Computed band gap, formation energy and mean nearest-neighbour distance of selected crystals that contain scandium

Below are the band gap, formation energy and mean nearest-neighbour distance of 9 crystals that contain scandium. The values are results of PBEsol calculations carried out with VASP.

| crystal | band gap (eV) | formation energy (eV/atom) | mean nearest-neighbour distance (Å) |
|---|---|---|---|
| LaScTiBiO6 (Pm) | 0.000 | -2.8752 | 2.00 |
| Sc7GaN8 (P-6m2) | 0.725 | -1.7266 | 2.12 |
| Sc2ZrAs2SeS (Pmm2) | 0.000 | -1.3200 | 2.62 |
| ScSi (Cmcm) | 0.000 | -0.9062 | 2.58 |
| Sc2GaBiN4 (C2/m) | 1.115 | -0.7423 | 2.20 |
| Sc2GaBN4 (Imm2) | 0.000 | -0.7049 | 1.81 |
| CaMgScGe2 (Cmmm) | 0.000 | -0.6331 | 2.74 |
| Cs6YSc2As3Se3 (P-62m) | 0.000 | -0.6308 | 3.05 |
| ScTi6W (P-6m2) | 0.000 | 0.1090 | 2.84 |

The mean nearest-neighbour distance ranges from 1.81 Å for Sc2GaBN4 to 3.05 Å for Cs6YSc2As3Se3. For most crystals in the table, a higher formation energy corresponds to a larger mean nearest-neighbour distance. The trend is broken by Sc2GaBN4 and Sc2ZrAs2SeS. With -0.7049 eV/atom, Sc2GaBN4 has a higher formation energy than Sc2ZrAs2SeS with -1.3200 eV/atom, but the mean nearest-neighbour distance of Sc2GaBN4 (1.81 Å) is smaller than that of Sc2ZrAs2SeS (2.62 Å).